### Change in volume per atom, substitution energy and maximum gap near the Fermi level in a set of bismuth-doped crystals that contain selenium

Below are the change in volume per atom, substitution energy and maximum gap near the Fermi level of 9 bismuth-doped crystals that contain selenium. All values were calculated with PBE in VASP 6.6.1.

```
crystal      crystal structure                                                             defect  change in volume (%)  substitution energy (eV)  max. gap near the Fermi level (eV)
Sn2SeS3                   Ima2                                         Bi-doped, cell of 24 atoms                 1.896                      0.91                                 0.3
Pb3TeSeS                  P3m1                                         Bi-doped, cell of 24 atoms                -0.403                      1.71                                 0.3
Cd6SeS5                   P3m1                                         Bi-doped, cell of 36 atoms                 2.337                      2.02                                 1.1
Ga2CdSe4                   I-4                                         Bi-doped, cell of 35 atoms                 3.062                      2.03                                 1.4
Li2ZnSnSe4                 I-4                                         Bi-doped, cell of 32 atoms                 4.147                      2.04                                 1.0
Mg2Cd2Te3Se               Amm2                                         Bi-doped, cell of 32 atoms                 1.740                      2.51                                 0.6
ZnSe                     I-4m2  Bi-doped, −1% biaxial strain in the (001) plane, cell of 32 atoms                 1.565                      3.00                                 0.6
BaMgSe2                   R-3m                                         Bi-doped, cell of 28 atoms                 2.587                      3.06                                 0.7
Mg4Te2SeS                   Pm                                         Bi-doped, cell of 32 atoms                 1.973                      3.18                                 0.8
```

Crystals with a larger change in volume per atom mostly have a larger maximum gap near the Fermi level as well. Compared with Bi-doped ZnSe, Bi-doped Sn2SeS3 has a larger change in volume per atom (1.896 % against 1.565 %) but a smaller maximum gap near the Fermi level (0.3 eV against 0.6 eV), which runs against the trend. On average, the change in volume per atom is 1.103 % for the 3 crystals that contain tellurium and 2.599 % for the rest. Among these crystals, the change in volume per atom is largest for Bi-doped Li2ZnSnSe4 (4.147 %) and smallest for Bi-doped Pb3TeSeS (-0.403 %).